# Computed density of states near the Fermi level and defect formation energy for point defects in crystals that contain arsenic

The table lists the density of states near the Fermi level and defect formation energy of 7 point defects in crystals that contain arsenic, calculated with LDA in Quantum ESPRESSO.

| crystal | crystal structure | defect | DOS within 0.4 eV of the Fermi level (states/eV per atom) | defect formation energy (eV) |
|---|---|---|---|---|
| ZrAs | rock salt | As vacancy, cell of 31 atoms | 0.507 | 0.5 |
| Sc2ZrAs2Se2 | Pmmm | Sc-on-Se antisite (next to 2 Sc and 2 Zr), cell of 28 atoms | 0.328 | −0.9 |
| In2Pt10AsP | Pmmm | As-on-In antisite, cell of 28 atoms | 0.315 | 2.0 |
| PdAs2 | Pa-3 | Pd-on-As antisite, cell of 24 atoms | 0.283 | 1.0 |
| ZnSiAsP | R3m | As-on-Zn antisite, cell of 28 atoms | 0.176 | 2.0 |
| Ga3InAs2N2 | Amm2 | Ga vacancy (site 1 of 2), cell of 31 atoms | 0.155 | 0.5 |
| Ga3SbAsP | P3m1 | As-on-P antisite, cell of 24 atoms | 0.048 | 0.0 |

The density of states near the Fermi level ranges from 0.048 states/eV per atom for the As-on-P antisite in Ga3SbAsP to 0.507 states/eV per atom for the As vacancy in ZrAs. Density of states near the Fermi level and defect formation energy show no consistent trend with respect to each other here. Averaged over the 3 crystals that contain phosphorus, the density of states near the Fermi level is 0.180 states/eV per atom, against 0.318 states/eV per atom for the rest. The defects are neutral, and their energies are for atoms exchanged with the pure elements.